Exercise: gap between filled and empty levels and maximum atomic spin moment for point defects in crystals that contain hafnium

The table holds calculated gap between filled and empty levels and maximum atomic spin moment for 10 point defects in crystals that contain hafnium. The method was PBEsol, and the program was Quantum ESPRESSO 7.5.

```
crystal    crystal structure                             defect  gap between filled and empty levels (eV)  max. spin moment of an atom (μB)
Sr6HfO8                Fm-3m                           12.5% Br                                     0.000                               0.0
ZrHfGe2O8                I-4                             25% Ga                                     0.000                               0.1
HfGeO4                I4_1/a         Sb-doped, cell of 24 atoms                                     0.000                               0.1
Hf2GeO6                 C222          B-doped, cell of 36 atoms                                     0.000                               0.2
Sr2HfSnO6               I4/m       Sr vacancy, cell of 29 atoms                                     0.000                               0.2
ZrHfTi2O8               Cmm2                            6.25% P                                     0.346                               0.3
Hf3Si3N8                  R3         In-doped, cell of 28 atoms                                     0.178                               0.3
HfSiO4              I4_1/amd         Ir-doped, cell of 48 atoms                                     0.463                               0.4
Y2HfTiO7                  Cm  Li interstitial, cell of 34 atoms                                     0.073                               0.4
HfSi3O8                 C2/m                            12.5% N                                     0.714                               0.6
```

- HfSi3O8 with 12.5% N has the largest maximum atomic spin moment in the table, 0.6 μB. The smallest maximum atomic spin moment belongs to Sr6HfO8 with 12.5% Br, with 0.0 μB.
- Crystals with a larger gap between filled and empty levels mostly have a larger maximum atomic spin moment as well.
- ZrHfTi2O8 with 6.25% P has a larger gap between filled and empty levels than the Li interstitial in Y2HfTiO7 (0.346 eV against 0.073 eV). Yet its maximum atomic spin moment is smaller: 0.3 μB against 0.4 μB.
- Take the 3 crystals that contain silicon. Their maximum atomic spin moment is 0.4 μB on average. The remaining crystals average 0.2 μB.